For 12 carbon-doped crystals we calculated the substitution energy and density of states near the Fermi level with PBEsol in VASP, and the table collects the results.

```
crystal	crystal structure	defect	substitution energy (eV)	DOS within 0.4 eV of the Fermi level (states/eV per atom)
W2MoN3	P-6m2	C-doped, +2% biaxial strain in the (0001) plane, cell of 24 atoms	-0.331	0.51
BaMn2P2	I4/mmm	C-doped, cell of 25 atoms	1.913	0.75
Ti2Pb2P3F3	Pmmm	C-doped, cell of 30 atoms	2.153	0.41
InBSbN	R3m	C-doped, cell of 28 atoms	1.368	0.12
TiN	I4/mmm	C-doped, −0.75% biaxial strain in the (001) plane, cell of 32 atoms	1.925	0.39
WB4	Immm	C-doped, +1.5% biaxial strain in the (001) plane, cell of 40 atoms	2.033	0.12
KNb4O5F	P4/mmm	C-doped, cell of 33 atoms	5.561	0.33
AlRe3	Cmcm	C-doped, cell of 24 atoms	2.829	0.66
V5SiB2	I4/mcm	C-doped, cell of 32 atoms	0.337	0.43
SiP2	Pa-3	C-doped, cell of 24 atoms	1.956	0.18
Mn2B	I4/mcm	C-doped, cell of 24 atoms	1.554	1.01
Al2PN	R-3m	C-doped, cell of 28 atoms	0.977	0.18
```

Sorting by substitution energy tells you little about the density of states near the Fermi level. The two don't follow each other in any obvious way in this set. Take C-doped BaMn2P2 and C-doped TiN, with substitution energy values of 1.913 eV and 1.925 eV. Those are nearly the same, but the density of states near the Fermi level comes out as 0.75 states/eV per atom for C-doped BaMn2P2 and 0.39 states/eV per atom for C-doped TiN.

All defects here are neutral. Their energies assume that atoms are exchanged with the pure elements.